We computed the maximum gap near the Fermi level and maximum shift of a host atom of 12 point defects in crystals that contain oxygen at the PBE level in VASP, and the table gathers the values.

| crystal | crystal structure | defect | max. gap near the Fermi level (eV) | max. shift of a host atom (Å) |
|---|---|---|---|---|
| LaYAl2O6 | R32 | Y vacancy, cell of 39 atoms | 4.513 | 0.23 |
| SiO2 | Ima2 | Si vacancy, cell of 35 atoms | 3.817 | 0.56 |
| AlGaO3 | R32 | Al vacancy, cell of 39 atoms | 3.510 | 0.24 |
| YTaO4 | P2/c | Y vacancy, cell of 23 atoms | 3.217 | 0.29 |
| La3YO6 | P3m1 | O vacancy (site 5 of 6), cell of 29 atoms | 2.876 | 0.11 |
| ZrO2 | P4_2/nmc | O vacancy, cell of 23 atoms | 2.733 | 0.10 |
| MgZnO2 | P-4m2 | O interstitial, cell of 33 atoms | 1.864 | 0.77 |
| SiGeSn2O8 | C2/m | O vacancy (next to 1 Ge, 1 Si and 1 Sn), cell of 35 atoms | 1.553 | 0.82 |
| MgZn4O5 | Cm | O interstitial, cell of 31 atoms | 1.127 | 0.79 |
| Mg2Zn3O5 | R3m | O vacancy (site 5 of 5), cell of 29 atoms | 0.915 | 0.28 |
| MgZn3O4 | R3m | Zn interstitial, cell of 33 atoms | 0.698 | 0.20 |
| Cu2O | Pn-3m | Cu vacancy, cell of 47 atoms | 0.531 | 0.05 |

At the top end of the maximum shift of a host atom values sits the O vacancy in SiGeSn2O8 with 0.82 Å. At the bottom end is the Cu vacancy in Cu2O with 0.05 Å. We find no clear relation between the maximum shift of a host atom and the maximum gap near the Fermi level in this table.